**Comparison of films with (110) faces by calculated mean nearest-neighbour distance and surface energy**

For 14 films with (110) faces, the mean nearest-neighbour distance and surface energy were calculated with SevenNet-l3i5 using SevenNet 0.13.0, and the results are given in the table.

```json
[
  {"crystal": "TiZn(110)", "crystal structure": "CsCl type", "film": "8.8 Å", "mean nearest-neighbour distance (Å)": 2.7700, "surface energy (J/m²)": 1.32},
  {"crystal": "Li2SiO3(110)", "crystal structure": "Cmc2_1", "film": "4.7 Å", "mean nearest-neighbour distance (Å)": 1.7033, "surface energy (J/m²)": 0.92},
  {"crystal": "MgO(110)", "crystal structure": "rock salt", "film": "17.9 Å", "mean nearest-neighbour distance (Å)": 2.0903, "surface energy (J/m²)": 2.03},
  {"crystal": "Ba2YTaO6(110)", "crystal structure": "Fm-3m", "film": "11.9 Å", "mean nearest-neighbour distance (Å)": 2.1711, "surface energy (J/m²)": 1.20},
  {"crystal": "CoNiSi2(110)", "crystal structure": "Pmm2", "film": "4.3 Å", "mean nearest-neighbour distance (Å)": 2.2916, "surface energy (J/m²)": 1.12},
  {"crystal": "Fe2CoPd(110)", "crystal structure": "P4/mmm", "film": "7.8 Å", "mean nearest-neighbour distance (Å)": 2.4575, "surface energy (J/m²)": 2.52},
  {"crystal": "NiSn(110)", "crystal structure": "Pnma", "film": "9.6 Å", "mean nearest-neighbour distance (Å)": 2.5695, "surface energy (J/m²)": 1.00},
  {"crystal": "NbAlRu2(110)", "crystal structure": "Heusler", "film": "6.6 Å", "mean nearest-neighbour distance (Å)": 2.6034, "surface energy (J/m²)": 2.28},
  {"crystal": "VSbSe4(110)", "crystal structure": "Imma", "film": "5.2 Å", "mean nearest-neighbour distance (Å)": 2.4134, "surface energy (J/m²)": 0.04},
  {"crystal": "InAs(110)", "crystal structure": "zinc blende", "film": "4.3 Å", "mean nearest-neighbour distance (Å)": 2.6590, "surface energy (J/m²)": 0.36},
  {"crystal": "Mg2SeS(110)", "crystal structure": "P4/mmm", "film": "5.3 Å", "mean nearest-neighbour distance (Å)": 2.5861, "surface energy (J/m²)": 0.26},
  {"crystal": "VAlCoCu(110)", "crystal structure": "P4mm", "film": "7.8 Å", "mean nearest-neighbour distance (Å)": 2.4707, "surface energy (J/m²)": 1.85},
  {"crystal": "Ni3Sn4(110)", "crystal structure": "C2/m", "film": "11.6 Å", "mean nearest-neighbour distance (Å)": 2.5786, "surface energy (J/m²)": 0.83},
  {"crystal": "SrSe(110)", "crystal structure": "rock salt", "film": "6.6 Å", "mean nearest-neighbour distance (Å)": 3.0798, "surface energy (J/m²)": 0.75}
]
```

The largest mean nearest-neighbour distance in the table is found for SrSe(110) (3.0798 Å), and the smallest mean nearest-neighbour distance for Li2SiO3(110) (1.7033 Å). When the crystals are compared by mean nearest-neighbour distance, no consistent pattern in the surface energy emerges. Nearly matching mean nearest-neighbour distances (2.6034 Å and 2.5861 Å) are found for NbAlRu2(110) and Mg2SeS(110), yet their surface energies of 2.28 J/m² and 0.26 J/m² are clearly distinct.